### Arsenic vacancies and their outward shift of the neighbours, defect formation energy and maximum shift of a host atom

Here you find calculated outward shift of the neighbours, defect formation energy and maximum shift of a host atom for 17 arsenic vacancies. The method is PET-OMAD-S, and the program is UPET 0.3.1.

```
crystal     crystal structure                                                                defect  mean outward shift of neighbours (Å)  defect formation energy (eV)  max. shift of a host atom (Å)
AlGa2BAs4                P3m1                   As vacancy (next to 3 B and 1 Ga), cell of 31 atoms                                  0.74                           1.4                            1.1
AlAs                rock salt                                          As vacancy, cell of 53 atoms                                  0.24                           0.9                            0.2
TaSiAs                 P4/nmm   As vacancy, +1% biaxial strain in the (001) plane, cell of 23 atoms                                  0.00                           2.4                            0.1
In4As3P                 I-42m                            As vacancy (site 2 of 2), cell of 31 atoms                                 -0.09                           2.3                            0.6
Al3InAsN3                P3m1  As vacancy, +3% biaxial strain in the (0001) plane, cell of 31 atoms                                 -0.10                           0.6                            0.5
B4AsN3                   Pmm2                                          As vacancy, cell of 31 atoms                                 -0.12                          -1.6                            0.5
AlGa3As2N2               P3m1                  As vacancy (next to 3 Al and 1 Ga), cell of 31 atoms                                 -0.13                           1.4                            0.3
AlGa2As3                 Imm2                  As vacancy (next to 1 Al and 3 Ga), cell of 29 atoms                                 -0.22                           3.1                            0.5
Ga3Sb2As                 P3m1                                          As vacancy, cell of 23 atoms                                 -0.22                           2.5                            1.0
Ga5SbAs4                   Cm                            As vacancy (site 4 of 4), cell of 29 atoms                                 -0.24                           2.8                            0.9
Na2Re2AsP                P4mm   As vacancy, +3% biaxial strain in the (001) plane, cell of 23 atoms                                 -0.26                           3.3                            0.5
Ga3SbAsP                 Imm2                                          As vacancy, cell of 29 atoms                                 -0.29                           2.9                            0.6
GaAs                     Pa-3                                          As vacancy, cell of 31 atoms                                 -0.31                           2.1                            1.0
In2AsP                  P-4m2                                          As vacancy, cell of 31 atoms                                 -0.36                           2.3                            0.5
B3AsN2                   P3m1                                          As vacancy, cell of 53 atoms                                 -0.36                          -3.2                            0.6
CaAlAs                   P3m1                                          As vacancy, cell of 26 atoms                                 -0.55                           2.3                            1.3
AlBSbAs                  Pmm2                                          As vacancy, cell of 31 atoms                                 -0.58                           0.7                            2.2
```

The As vacancy in B3AsN2 has the lowest defect formation energy of all entries. The As vacancy in Na2Re2AsP has the highest defect formation energy. In this table, defect formation energy and outward shift of the neighbours show no clear relation. Split the table into two groups. The 4 crystals that contain nitrogen have a mean defect formation energy of -0.7 eV. The rest have a mean of 2.2 eV.